Band gaps across crystals of space group C2

The table lists the band gaps of 7 crystals of space group C2, calculated with revPBE in ABINIT. Prior to these calculations, all structures were relaxed using PBE. Mean atomic mass is included as a quantity fixed by the formula, independent of the calculations.

```
crystal,band gap (eV),mean atomic mass (u)
Al3B5N8,2.981,15.4
TiSi2O6,4.195,22.2
In3B5N8,2.198,31.9
Al5Sb2AsP2,1.335,51.5
CsCrP2Se7,0.829,72.7
Ga2In2SbAs2P,0.000,84.0
Ga2In2Sb3P,0.000,95.7
```

A larger band gap is, for the most part, accompanied by a lower mean atomic mass. The tendency does not hold for TiSi2O6 compared with Al3B5N8. Although the band gap of TiSi2O6 is larger, 4.195 eV as opposed to 2.981 eV, its mean atomic mass of 22.2 u is higher than the 15.4 u of Al3B5N8. Of the crystals listed, 4 contain phosphorus. Their mean band gap is 0.541 eV, while that of the others is 3.125 eV.